The transverse speed of sound and Young's modulus of 8 crystals of three elements were calculated with PET-MAD-S 1.6 in UPET, and the results are collected in the following table.

```
crystal   structure  transverse speed of sound (km/s)  Young's modulus (GPa)
Na6BiAs       P-6m2                             1.775                  25.65
ZnPbS2         R-3m                             1.838                  61.40
Cd8Se5S3       C2/m                             2.211                  83.90
Ca3GeSe4      Pm-3m                             2.844                  82.53
AlW2Mo         Imm2                             2.854                 273.32
GaInP2           Cm                             2.981                 100.68
ZrW2N3       Cmc2_1                             3.616                 423.97
TaNb2P3          Cm                             3.773                 280.21
```

The highest Young's modulus in the table belongs to ZrW2N3 (423.97 GPa), the lowest Young's modulus to Na6BiAs (25.65 GPa). Transverse speed of sound and Young's modulus are positively correlated in this set: crystals whose transverse speed of sound is higher mostly have a higher Young's modulus.

Ca3GeSe4 and Cd8Se5S3 run counter to this tendency. With 2.844 km/s, Ca3GeSe4 has a higher transverse speed of sound than Cd8Se5S3 with 2.211 km/s, but a lower Young's modulus: 82.53 GPa compared with 83.90 GPa. Ca3GeSe4 and AlW2Mo have nearly the same transverse speed of sound (2.844 km/s and 2.854 km/s) but clearly different Young's moduli (82.53 GPa and 273.32 GPa).